## Calculated density and volume per atom of crystals that contain niobium

Calculations with PET-OMAD-S in UPET provided the density and volume per atom of 10 crystals that contain niobium, which are summarized in the table below. The mean atomic mass listed in the table is not a calculated result. It follows directly from the chemical formula.

```
crystal	structure	mean atomic mass (u)	density (g/cm³)	volume per atom (Å³)
Nb3In	Fm-3m	98.38	8.92	18.312
Hf7NbSi8	Pmmm	97.94	9.57	16.988
TaNbN	P31m	95.95	12.12	13.151
TaNbAsP	Pmm2	94.94	9.66	16.325
Ta2NbAsC2	Pm	92.29	10.79	14.205
NbV3Fe4Sb4	P-43m	79.68	8.25	16.036
ZrNbPb2O6	Fm-3m	69.45	8.42	13.693
TiNb2N3	P4/mmm	45.95	7.51	10.165
TiNbAlC	P3m1	44.94	5.35	13.944
Mg2Nb2O7	C2/m	31.49	3.88	13.493
```

There is a general tendency for the mean atomic mass to be higher in crystals whose density is higher. An exception is found in Ta2NbAsC2 and Nb3In. The density is 10.79 g/cm³ for Ta2NbAsC2 and 8.92 g/cm³ for Nb3In, so Ta2NbAsC2 has the higher density, while its mean atomic mass, 92.29 u, is lower than that of Nb3In, 98.38 u. Nb3In has the heavier atoms, yet it is less dense than Ta2NbAsC2. The explanation is the volume per atom: 18.312 Å³ for Nb3In and 14.205 Å³ for Ta2NbAsC2. Dividing mass by volume, the larger volume of Nb3In gives it the lower density. The 3 crystals that contain tantalum have a mean density of 10.86 g/cm³, the others one of 7.41 g/cm³. The density ranges from 3.88 g/cm³ for Mg2Nb2O7 to 12.12 g/cm³ for TaNbN.